**Mean nearest-neighbour distance, maximum zone-centre phonon frequency without LO shift and formation energy of crystals that contain tin**

The table below lists the mean nearest-neighbour distance, maximum zone-centre phonon frequency without LO shift and formation energy of 6 crystals that contain tin, all calculated with SevenNet-l3i5 in SevenNet.

| crystal | mean nearest-neighbour distance (Å) | max. phonon at Γ, no LO shift (cm⁻¹) | formation energy (eV/atom) |
|---|---|---|---|
| SrAl2SnO6 (I-42m) | 2.00 | 740.0 | −2.4375 |
| Mg2GeSnO6 (C2/m) | 2.00 | 655.1 | −1.9515 |
| TiSnPb2O6 (R3m) | 2.10 | 736.2 | −1.8313 |
| Ni3Cu3Sn2 (R-3m) | 2.55 | 226.5 | −0.0844 |
| Ni6HgSn (R-3m) | 2.54 | 224.2 | 0.0433 |
| Si8Ge3Sn (P3m1) | 2.41 | 433.4 | 0.0654 |

The highest formation energy belongs to Si8Ge3Sn (0.0654 eV/atom), the lowest to SrAl2SnO6 (−2.4375 eV/atom). On the whole, formation energy goes down as maximum zone-centre phonon frequency without LO shift goes up: where the maximum zone-centre phonon frequency without LO shift is higher, the formation energy tends to be lower. This does not hold for TiSnPb2O6 and Mg2GeSnO6, though: the maximum zone-centre phonon frequency without LO shift of TiSnPb2O6 is higher (736.2 cm⁻¹ compared with 655.1 cm⁻¹), yet its formation energy is higher than that of Mg2GeSnO6 (−1.8313 eV/atom compared with −1.9515 eV/atom). Mean formation energy: −2.0734 eV/atom for the 3 crystals that contain oxygen, 0.0081 eV/atom for all others.